Table of shear modulus and Poisson's ratio for crystals that contain indium

The table below contains 12 crystals that contain indium, together with their shear modulus and Poisson's ratio as calculated in UPET with PET-OMat-S. The mean atomic mass is not a result of the calculations, but follows directly from the formula.

```
crystal              mean atomic mass (u)  shear modulus (GPa)  Poisson's ratio
Sc2AlIn3N6 (P2/m)                      45                103.1             0.25
Ga3In2As4P (I-4m2)                     77                 32.3             0.26
Ga5In3Sb8 (I-4m2)                     104                 22.3             0.26
AlGaIn2SbAs3 (Pmm2)                    84                 28.4             0.27
Al2InAsP2 (Imm2)                       51                 38.2             0.27
GaIn4Sb3P2 (R3m)                       96                 22.0             0.28
ScAl2Ga2InN6 (Cm)                      36                 77.7             0.29
InCuTeS (Cc)                           85                 21.3             0.32
In2CdS4 (spinel)                       67                 21.7             0.35
In8CoCuPd2 (I4/mmm)                   104                 23.3             0.35
InB6Sb7 (R3m)                          74                 18.4             0.37
In2NiS4 (spinel)                       60                 18.4             0.38
```

As a general tendency, the shear modulus is lower where the Poisson's ratio is higher. The tendency does not hold for every pair. For ScAl2Ga2InN6, the Poisson's ratio is higher than for Ga5In3Sb8 (0.29 and 0.26), but the shear modulus is higher (77.7 GPa and 22.3 GPa).